## Longitudinal speed of sound, mean nearest-neighbour distance and transverse speed of sound in a set of crystals of space group P1

Below are longitudinal speed of sound, mean nearest-neighbour distance and transverse speed of sound for 18 crystals of space group P1. They come from calculations with SevenNet-0, carried out in SevenNet.

```
crystal        longitudinal speed of sound (km/s)  mean nearest-neighbour distance (Å)  transverse speed of sound (km/s)
Mg4Si2GeSnN8                                 7.98                                 1.88                             4.417
TiSi2GeN4O2                                  7.42                                 1.73                             4.131
Mg4SiGeSn2N8                                 7.21                                 1.92                             3.964
Ti2TaVO8                                     7.09                                 1.93                             3.685
ScAlGa4In2O12                                6.35                                 1.91                             3.284
MgSiGeSnN4                                   6.01                                 1.91                             3.224
Na8TiSiO8                                    5.81                                 2.01                             3.230
NaLi7HfO6                                    5.71                                 1.97                             3.259
Hf2TiNbO8                                    5.71                                 2.04                             3.099
ZrHf3O8                                      5.65                                 2.09                             3.134
Nb4As3P                                      5.35                                 2.58                             2.613
Na6Li2HfO6                                   5.32                                 2.12                             2.997
Ba3SrIn4O10                                  4.92                                 2.23                             2.548
NaLiCuW2O8                                   4.22                                 1.92                             2.281
Al2In4SbAs4P                                 3.99                                 2.53                             2.048
SiGeSn2O8                                    3.47                                 1.77                             2.033
Cd4TeSeS2                                    3.36                                 2.62                             1.516
Ge3Se5O                                      3.07                                 2.21                             1.646
```

On the whole, the transverse speed of sound rises with the longitudinal speed of sound: where the longitudinal speed of sound is higher, the transverse speed of sound is mostly higher too. For MgSiGeSnN4 and NaLi7HfO6 the order is different: MgSiGeSnN4 has the higher longitudinal speed of sound (6.01 km/s versus 5.71 km/s), while its transverse speed of sound (3.224 km/s) is lower than that of NaLi7HfO6 (3.259 km/s). The 4 crystals that contain nitrogen have a mean longitudinal speed of sound of 7.16 km/s, the others one of 5.00 km/s. The calculations do not establish that each of these crystals can be made. Some of them are, for now, only on paper.